# Table of band gap, mean nearest-neighbour distance, surface energy and ionisation energy for films with (100) faces that contain selenium

Here we report calculated band gap, mean nearest-neighbour distance, surface energy and ionisation energy for 13 films with (100) faces that contain selenium. All values come from PBEsol calculations run in VASP.

```
crystal          crystal structure    film  band gap (eV)  mean nearest-neighbour distance (Å)  surface energy (J/m²)  ionisation energy (eV)
BiSbSe3(100)                  Pnma   5.8 Å          0.858                                2.687                    0.1                     5.3
Te8Se(100)                      C2   3.7 Å          1.014                                2.733                    0.2                     5.0
Cd5TeSe2S2(100)               Imm2   4.3 Å          2.016                                2.522                    0.3                     5.8
Bi2Se2O(100)                P4/nmm   4.0 Å          1.031                                2.450                    0.3                     5.5
Sn4PbTe4Se(100)             I4/mmm   8.8 Å          0.245                                2.940                    0.3                     4.4
SnPb4Se5(100)               I4/mmm   8.6 Å          0.727                                2.838                    0.4                     4.5
Zn3Se2S(100)                Cmc2_1  17.6 Å          1.891                                2.351                    0.4                     5.8
ZrHfSe4(100)                 I-4m2   7.9 Å          0.376                                2.544                    0.4                     5.4
Zn6TeSe3S2(100)                 C2  11.9 Å          1.630                                2.353                    0.5                     5.5
ZrSeO(100)                  P4/nmm   3.6 Å          1.264                                2.310                    0.5                     5.7
LaBiSe2O(100)               P4/nmm   8.2 Å          0.731                                2.511                    0.5                     5.0
In2SeS(100)                 Pmn2_1   6.0 Å          0.677                                2.496                    0.6                     5.4
Mg2SeS(100)                   Pmmn   7.5 Å          1.516                                2.474                    0.8                     5.2
```

Crystals with a larger band gap mostly show a higher ionisation energy too, although not every pair need follow this. Compare Te8Se(100) and ZrHfSe4(100). Te8Se(100) has the larger band gap, 1.014 eV against 0.376 eV, yet the ionisation energy of Te8Se(100), at 5.0 eV, is lower than the 5.4 eV of ZrHfSe4(100).

A second exception is Mg2SeS(100), which has a larger band gap than In2SeS(100) (1.516 eV against 0.677 eV), yet its ionisation energy is lower than that of In2SeS(100) (5.2 eV against 5.4 eV). Looking at the band gap, the largest value belongs to Cd5TeSe2S2(100) (2.016 eV) and the smallest to Sn4PbTe4Se(100) (0.245 eV).